# Table of work function and density of states near the Fermi level: films with (110) faces that contain palladium

Values: work function and density of states near the Fermi level of 6 films with (110) faces that contain palladium, obtained from PBE calculations run in Quantum ESPRESSO 7.5. All structures had been relaxed with PBEsol first.

```
crystal        crystal structure                     film  work function (eV)  DOS within 0.2 eV of the Fermi level (states/eV per atom)
AlPd(110)              CsCl type                    8.6 Å                4.72                                                      0.385
LiInAgPd(110)              F-43m                    9.0 Å                4.19                                                      0.453
TiAlPd2(110)                   –   9 Å, Ti at the surface                4.06                                                      0.740
Co5Pd2(110)                    –   9 Å, Pd at the surface                4.67                                                      1.076
Co3PdPt2(110)                  –  11 Å, Pd at the surface                4.73                                                      1.277
Ti2ZnPd(110)              P4/mmm                    9.0 Å                4.52                                                      1.508
```

The work function ranges from 4.06 eV for TiAlPd2(110) to 4.73 eV for Co3PdPt2(110). These data show no clear trend of density of states near the Fermi level with work function. With work function 4.72 eV for AlPd(110) and 4.73 eV for Co3PdPt2(110), the two are close, yet their densities of states near the Fermi level differ clearly: 0.385 states/eV per atom against 1.277 states/eV per atom.